I ran PBE calculations in CP2K 2026.2 for 8 crystals of space group I4/mmm that contain palladium. The table gives their density of states near the Fermi level and minimum optical phonon frequency.

| crystal | DOS within 0.2 eV of the Fermi level (states/eV per atom) | min. optical phonon at Γ (cm⁻¹) |
|---|---|---|
| SrGa2Pd2 | 0.581 | 85.1 |
| HfPd2 | 0.615 | 124.7 |
| TaPd3 | 0.373 | 119.2 |
| LaPd2Ge2 | 0.541 | 44.9 |
| Ag2PdH4 | 0.035 | -385.0 |
| LaPd2Si2 | 0.497 | 101.9 |
| CaPd2As2 | 0.399 | 32.5 |
| Li2PdI6 | 0.294 | -176.7 |

The density of states near the Fermi level ranges from 0.035 states/eV per atom for Ag2PdH4 to 0.615 states/eV per atom for HfPd2. Crystals with a higher minimum optical phonon frequency mostly have a higher density of states near the Fermi level as well. It is a tendency, not a strict rule. TaPd3 is one case that doesn't fit. Its minimum optical phonon frequency of 119.2 cm⁻¹ is higher than the 44.9 cm⁻¹ of LaPd2Ge2. Its density of states near the Fermi level of 0.373 states/eV per atom is lower than the 0.541 states/eV per atom of LaPd2Ge2.

The phonon frequencies are listed in the table. Imaginary frequencies appear there with a negative sign. A structure with such a frequency is not stable in this form.